# Computed effective electron mass and band gap across crystals that contain copper

This table summarizes effective electron mass and band gap of 8 crystals that contain copper, as computed at the PBE level with CP2K. Prior to these calculations, the geometries were relaxed using r2SCAN. The formula alone determines the mean atomic mass listed in the table.

| crystal | structure | electron mass (mₑ) | mean atomic mass (u) | band gap (eV) |
|---|---|---|---|---|
| CsCu2I3 | Cmcm | 0.27 | 106.8 | 2.04 |
| CsCu2Cl3 | Cmcm | 0.41 | 61.1 | 1.77 |
| RbTiCuN2 | P-4m2 | 0.42 | 45.0 | 0.79 |
| CuBiBr4 | R-3m | 0.45 | 98.7 | 0.71 |
| KNb2CuO6 | R32 | 0.48 | 38.4 | 0.30 |
| CuBiCl4 | R-3m | 0.93 | 69.1 | 0.75 |
| CuBiF4 | R-3m | 1.01 | 58.1 | 0.72 |
| Cu3AgO2 | Cmce | 1.46 | 55.1 | 0.53 |

The data show a tendency for band gap to be smaller where effective electron mass is larger. Compared with CuBiBr4, CuBiCl4 has a larger effective electron mass (0.93 mₑ versus 0.45 mₑ) and yet a larger band gap (0.75 eV versus 0.71 eV). Among all entries, Cu3AgO2 has the largest effective electron mass at 1.46 mₑ, while CsCu2I3 has the smallest at 0.27 mₑ. Replacing one element by its heavier group neighbour lowers effective electron mass each time: CuBiF4 1.01 mₑ, CuBiCl4 0.93 mₑ, CuBiBr4 0.45 mₑ.